The table lists outward shift of the neighbours, maximum shift of a host atom and density of states near the Fermi level for 15 point defects in crystals that contain gold. All values were calculated with PBEsol in VASP 6.6.1.

```
crystal     crystal structure                                                                        defect  mean outward shift of neighbours (Å)  max. shift of a host atom (Å)  DOS within 0.4 eV of the Fermi level (states/eV per atom)
MgAu                CsCl type                                           Au-on-Mg antisite, cell of 32 atoms                                  0.06                           0.06                                                       0.30
LiInCuAu                F-43m                                           Au-on-In antisite, cell of 32 atoms                                 -0.08                           0.13                                                       0.27
Li3Au                   Fm-3m                            Au-on-Li antisite (next to 8 Li), cell of 32 atoms                                 -0.06                           0.06                                                       0.33
Au                        fcc                                                  Au vacancy, cell of 26 atoms                                 -0.05                           0.05                                                       0.25
Hf4Al6AgAu               C2/m       Au-on-Hf antisite (next to 2 Ag, 9 Al, 1 Au and 4 Hf), cell of 36 atoms                                  0.02                           0.15                                                       0.56
TlAuP2                    R3m                    Au-on-P antisite (next to 1 Au and 3 Tl), cell of 28 atoms                                  0.19                           0.55                                                       0.50
Cu3Au              Cu3Au type                                                  Cu vacancy, cell of 31 atoms                                 -0.02                           0.06                                                       0.29
BaAu2                  P6/mmm                                                  Ba vacancy, cell of 35 atoms                                  0.01                           0.07                                                       0.28
Ag7Au                    Pmm2                                                  Au vacancy, cell of 31 atoms                                 -0.04                           0.05                                                       0.27
AuBiTe4                  P2/m                                    Te vacancy (3-fold site), cell of 23 atoms                                  0.09                           0.69                                                       0.42
NaLiAu2Ge2               Imm2                                                  Na vacancy, cell of 23 atoms                                 -0.04                           0.10                                                       0.32
AlGaAu                  I-4m2  Au-on-Ga antisite, +4.5% biaxial strain in the (001) plane, cell of 24 atoms                                  0.00                           0.11                                                       0.32
Au3Pt              Cu3Au type                                                  Au vacancy, cell of 31 atoms                                 -0.05                           0.09                                                       0.49
AuSn                NiAs type                                           Sn-on-Au antisite, cell of 32 atoms                                  0.10                           0.13                                                       0.38
Ag2AuSn                P4/mmm                                                  Sn vacancy, cell of 31 atoms                                 -0.06                           0.06                                                       0.31
```

For density of states near the Fermi level, the top value is 0.56 states/eV per atom, for the Au-on-Hf antisite in Hf4Al6AgAu. The bottom value is 0.25 states/eV per atom, for the Au vacancy in Au. The density of states near the Fermi level follows the maximum shift of a host atom in most cases. A larger maximum shift of a host atom tends to mean a higher density of states near the Fermi level. Compare the Au-on-In antisite in LiInCuAu with the Au-on-Li antisite in Li3Au. The Au-on-In antisite in LiInCuAu has the larger maximum shift of a host atom (0.13 Å against 0.06 Å), but its density of states near the Fermi level is lower (0.27 states/eV per atom against 0.33 states/eV per atom).